### Crystals of space group C2/c: band gap on the k-point mesh and maximum atomic spin moment

The band gap on the k-point mesh and maximum atomic spin moment given here for 7 crystals of space group C2/c are computed values. They come from r2SCAN calculations carried out with VASP. The crystal structures were relaxed beforehand with PBE+U. A gap below 0.1 eV counts as zero. The mean atomic mass is derived from the formula of each crystal. It is not an output of the calculations.

| crystal | gap on the k-point mesh (eV) | mean atomic mass (u) | max. spin moment of an atom (μB) |
|---|---|---|---|
| SrNiGe2O6 | 2.59 | 38.76 | 1.7 |
| MnSbO2F2 | 0.84 | 41.12 | 3.8 |
| Ca3CoSi2O8 | 1.63 | 25.95 | 2.7 |
| VMnF5 | 0.93 | 28.70 | 4.6 |
| Ba3VRhO6 | 0.96 | 60.17 | 1.8 |
| BaSrNiO3 | 1.40 | 55.27 | 1.5 |
| CsMnCuF6 | 1.04 | 40.60 | 3.7 |

The maximum atomic spin moment of VMnF5 is the largest in this set, at 4.6 μB. At the other end, BaSrNiO3 has a maximum atomic spin moment of 1.5 μB. Crystals with a larger maximum atomic spin moment tend to have a smaller band gap on the k-point mesh. The trend is not strict. The trend does not hold for SrNiGe2O6 and BaSrNiO3. SrNiGe2O6 has a larger maximum atomic spin moment than BaSrNiO3 (1.7 μB and 1.5 μB). Its band gap on the k-point mesh of 2.59 eV is still larger than the 1.40 eV of BaSrNiO3. Of the crystals listed, 3 contain fluorine. These have a mean maximum atomic spin moment of 4.0 μB, compared with 1.9 μB for the remainder.